For 17 films with (11-20) faces, the ionisation energy and mean nearest-neighbour distance below were calculated with r2SCAN+D3(BJ) using the unnamed code.

```
crystal,crystal structure,film,ionisation energy (eV),mean nearest-neighbour distance (Å)
RbSrCO3F(11-20),P-6m2,10.5 Å,5.6,1.8385
CdCN2(11-20),R-3m,8.8 Å,5.1,1.4857
Y2ScAlO6(11-20),P-6m2,7.1 Å,5.3,1.9615
AlN(11-20),P6_3/mmc,9.9 Å,4.8,1.8807
ScGaCu2O4(11-20),P-3m1,6.2 Å,4.5,1.8548
CaRu2O6(11-20),P-31m,5.2 Å,4.8,1.8648
GaInS3(11-20),R3c,9.5 Å,6.8,2.3144
InGaZnO4(11-20),R3m,6.6 Å,6.5,1.9292
Mg3N2(11-20),R-3c,10.8 Å,2.9,2.0417
ZnSiN2(11-20),P3m1,7.7 Å,5.3,1.7560
MgMoN2(11-20),P6_3/mmc,7.2 Å,3.7,2.0018
KClO3(11-20),R3m,8.6 Å,6.7,1.7510
MgGeN2(11-20),P3m1,4.9 Å,5.4,1.8412
LiTaO3(11-20),R3c,10.3 Å,7.3,1.8863
Al2InAsN2(11-20),P3m1,3.5 Å,5.7,1.9340
Al2SbP(11-20),R3m,10.3 Å,5.2,2.4177
Al3GaO6(11-20),R-3,9.8 Å,8.0,1.8029
```

The ionisation energy is highest for Al3GaO6(11-20) and lowest for Mg3N2(11-20), at 8.0 eV and 2.9 eV. Across these crystals, mean nearest-neighbour distance and ionisation energy vary without a clear connection. Crystals that contain magnesium (3 in the table) average 4.0 eV in ionisation energy, the remaining ones 5.8 eV. Similar mean nearest-neighbour distance does not imply similar ionisation energy: CaRu2O6(11-20) and LiTaO3(11-20) have 1.8648 Å and 1.8863 Å but 4.8 eV and 7.3 eV.